The table lists the minimum direct gap and mean nearest-neighbour distance of 15 crystals that contain gallium, all calculated with r2SCAN in the unnamed plane-wave code.

```
crystal,structure,minimum direct gap (eV),mean nearest-neighbour distance (Å)
ScAlGa4N6,Cm,2.8,1.937
GaAuS2,I-42d,0.4,2.348
GaCuO2,R-3m,2.2,1.884
Li3AlGa2Se3S3,Cm,1.5,2.525
AlGa3In2N6,P31m,1.7,1.949
Ga4CN2O,I-42m,2.1,1.952
ScGa2N3,P3m1,2.5,1.970
Sc3ZnGaCdO8,R3m,3.3,2.039
YGaIn2N4,I4/mmm,0.9,2.162
GaCu2BS4,I-42m,1.0,2.079
Sc2GaIn2N5,Cm,2.4,2.209
GaIn2As2P,I-4m2,0.5,2.520
AlGa4P5,Imm2,2.0,2.361
MgGa2SiN4,I-42m,3.5,1.841
Al2GaInN4,P-4m2,2.2,1.940
```

- Li3AlGa2Se3S3 has the largest mean nearest-neighbour distance in the table, 2.525 Å, and MgGa2SiN4 the smallest, 1.841 Å.
- The table shows a tendency for the minimum direct gap to decrease as the mean nearest-neighbour distance increases.
- Compare Sc2GaIn2N5 with AlGa3In2N6: the mean nearest-neighbour distance of Sc2GaIn2N5, 2.209 Å, exceeds that of AlGa3In2N6, 1.949 Å, yet the minimum direct gap of Sc2GaIn2N5, 2.4 eV, is larger than the 1.7 eV of AlGa3In2N6.
- For GaAuS2 the mean nearest-neighbour distance is 2.348 Å and for AlGa4P5 it is 2.361 Å, almost the same, but the minimum direct gap reaches 0.4 eV and 2.0 eV respectively.